I ran LDA calculations in CP2K for 8 point defects in crystals that contain nitrogen and collected their gap between filled and empty levels and maximum atomic spin moment in the table below. Before these calculations I had relaxed all crystal structures with HSE06.

```
crystal,crystal structure,defect,gap between filled and empty levels (eV),max. spin moment of an atom (μB)
AlN,wurtzite,"Ni-doped, cell of 72 atoms",0.83,1.65
CN,Pnnm,"Se-doped, cell of 64 atoms",0.67,0.61
ZnN6,C2,"N vacancy (site 8 of 8), cell of 41 atoms",0.66,0.41
GaN,zinc blende,"Ni-doped, cell of 32 atoms",0.59,1.62
ZnCN2,I-42d,"Ga-doped, cell of 48 atoms",0.30,0.57
Mg2PN3,Cmc2_1,"Sb-doped, cell of 48 atoms",0.29,0.74
ZnAlNO,Pca2_1,"C-doped, cell of 32 atoms",0.21,0.56
MgSiN2,Pna2_1,12.5% Sb,0.11,0.72
```

Set side by side, the maximum atomic spin moments and gaps between filled and empty levels of these crystals show no clear pattern. Of all entries, Ni-doped AlN comes out with the largest maximum atomic spin moment (1.65 μB). The smallest maximum atomic spin moment is that of the N vacancy in ZnN6, at 0.41 μB.